Defect formation energy and maximum shift of a host atom of point defects in crystals that contain silver

We ran r2SCAN calculations in the unnamed code for 15 point defects in crystals that contain silver. The table shows the resulting defect formation energy and maximum shift of a host atom.

| crystal | crystal structure | defect | defect formation energy (eV) | max. shift of a host atom (Å) |
|---|---|---|---|---|
| Ag2Au7 | P-31m | Ar interstitial, cell of 28 atoms | 8.474 | 0.503 |
| TaCr3Ag2S8 | R-3m | Cr vacancy, cell of 27 atoms | 4.582 | 0.254 |
| ScAgGe | P-62m | Ag interstitial, cell of 28 atoms | 3.607 | 1.270 |
| CuAgHgGeTe4 | I-4 | Ge-on-Ag antisite, cell of 32 atoms | 1.550 | 0.336 |
| Cu5AgSn2 | Pmm2 | Sn vacancy (site 2 of 2), cell of 31 atoms | 1.538 | 0.140 |
| SrAg2Si2 | I4/mmm | Si vacancy, cell of 24 atoms | 1.438 | 0.156 |
| Ga2Ag2Te3S | C2 | Ag vacancy, cell of 31 atoms | 0.786 | 0.239 |
| Cu3AgO2 | R-3m | Ag-on-Cu antisite, cell of 24 atoms | 0.655 | 0.243 |
| AgSe | zinc blende | Ag-on-Se antisite, cell of 32 atoms | 0.366 | 0.353 |
| Ta2AgSb3 | P-4m2 | Ag vacancy, cell of 23 atoms | 0.268 | 0.108 |
| Ag | fcc | O interstitial, cell of 28 atoms | 0.252 | 0.177 |
| Al2CuAg | Pmmm | Al vacancy, cell of 31 atoms | 0.094 | 0.233 |
| In5AgSe4S4 | P-42m | S-on-Se antisite, cell of 28 atoms | -0.093 | 0.080 |
| MgAg2GeTe4 | I-42m | Mg-on-Ag antisite, cell of 32 atoms | -1.249 | 0.068 |
| Zr3Ag | Cu3Au type | O interstitial, cell of 33 atoms | -5.783 | 0.094 |

The Ar interstitial in Ag2Au7 has the highest defect formation energy here (8.474 eV). The O interstitial in Zr3Ag has the lowest (-5.783 eV). On the whole, the maximum shift of a host atom is larger in crystals whose defect formation energy is higher. An example against the trend: the Sn vacancy in Cu5AgSn2 has a defect formation energy of 1.538 eV, the Ag-on-Se antisite in AgSe one of 0.366 eV. The maximum shift of a host atom of the Sn vacancy in Cu5AgSn2 is 0.140 Å, which is smaller than 0.353 Å for the Ag-on-Se antisite in AgSe.